### Results for crystals of space group Cmmm: net spin moments per atom

The table below gives the net spin moments per atom of 9 crystals of space group Cmmm, as calculated with LAK in VASP 6.6.1. The calculations were done on structures that had previously been relaxed with PBE. The mean atomic mass is listed for reference. It follows from the formula and is not a result of the calculations.

```
crystal,net moment per atom (μB),mean atomic mass (u)
MgCoF4,0.500,27
FeCoF4,0.180,32
Al2CoCuRu2,0.378,63
NbCrO4,0.500,35
Al2CoNiRu2,0.369,62
Nb2IrRuO8,0.108,51
Ta2IrRuO8,0.090,65
TiMnO4,0.500,28
LiFeF4,0.833,23
```

- Where the mean atomic mass is higher, the net spin moment per atom is mostly smaller.
- Against this tendency, Al2CoCuRu2 has a higher mean atomic mass than FeCoF4 (63 u against 32 u) and still a larger net spin moment per atom (0.378 μB against 0.180 μB).
- The largest net spin moment per atom in the table is found for LiFeF4 (0.833 μB), and the smallest for Ta2IrRuO8 (0.090 μB).
- Averaged over the 4 crystals that contain ruthenium, the net spin moment per atom comes to 0.236 μB. The other crystals give a mean of 0.503 μB.